I calculated the net spin moment per atom and volume per atom of 9 crystals that contain iron with PBE+U in VASP and list the results in the table below. The mean atomic mass in the table is not a result of the calculations but follows directly from each formula.

```
crystal                mean atomic mass (u)  net moment per atom (μB)  volume per atom (Å³)
SrFeB3O7 (Cmme)                          24                     0.000                  9.49
Na2FeGe2O6 (Fdd2)                        31                     0.364                 14.71
BaFe2C2O7 (Cmcm)                         32                     0.000                 14.38
Zn2FeF6 (P4_2/mnm)                       33                     0.444                 12.40
ZnFe4NiO8 (Imm2)                         34                     0.143                 11.09
ZnFeCoO4 (P4_122)                        35                     0.000                 10.38
Cs2RbFe2F9 (P6_3/mmc)                    45                     0.714                 18.97
Eu2FeB4 (Ibam)                           58                     2.384                 17.96
Eu3Zn5Fe (R-3)                           93                     2.213                 22.67
```

In general, the volume per atom is larger where the net spin moment per atom is larger, although the trend is not strict. An exception: ZnFe4NiO8 has a larger net spin moment per atom than BaFe2C2O7 (0.143 μB against 0.000 μB), yet its volume per atom of 11.09 Å³ is smaller than the 14.38 Å³ of BaFe2C2O7. The 5 crystals that contain oxygen have a mean net spin moment per atom of 0.101 μB, against 1.439 μB for the rest.